The table lists 10 crystals that contain tin. For each, it gives the band gap, mean nearest-neighbour distance and formation energy. The values were calculated with PBE+D3 in CP2K.

```
crystal            band gap (eV)  mean nearest-neighbour distance (Å)  formation energy (eV/atom)
Sn2Pb (P2)                   0.0                                3.129                        0.07
Sn2Sb (P2)                   0.0                                3.103                        0.07
In2Ag4SnSb (Pmm2)            0.0                                2.924                        0.05
Sn3Te2S4 (P3m1)              0.0                                2.718                       -0.26
GeSnSe4 (P-3m1)              0.0                                2.700                       -0.22
SnSeS (P2_1/m)               0.6                                2.663                       -0.37
ZnCd2SnO4 (P4mm)             0.0                                2.170                       -0.97
SnO2 (Pa-3)                  0.3                                2.122                       -1.45
ZnCuSn2O6 (R3)               0.0                                2.061                       -1.23
Mg4SiSnO8 (F-43m)            3.0                                1.891                       -2.46
```

Mean nearest-neighbour distance and formation energy tended to rise together. A larger mean nearest-neighbour distance usually came with a higher formation energy. An exception appeared with Sn3Te2S4. Its mean nearest-neighbour distance of 2.718 Å exceeded the 2.700 Å of GeSnSe4. Its formation energy of -0.26 eV/atom was nonetheless lower than that of GeSnSe4, which was -0.22 eV/atom. Of all the crystals, Sn2Pb reached the largest mean nearest-neighbour distance: 3.129 Å. Mg4SiSnO8 had the smallest mean nearest-neighbour distance: 1.891 Å.

These were calculated crystals. The calculations did not show that all can be made, and some exist only on paper.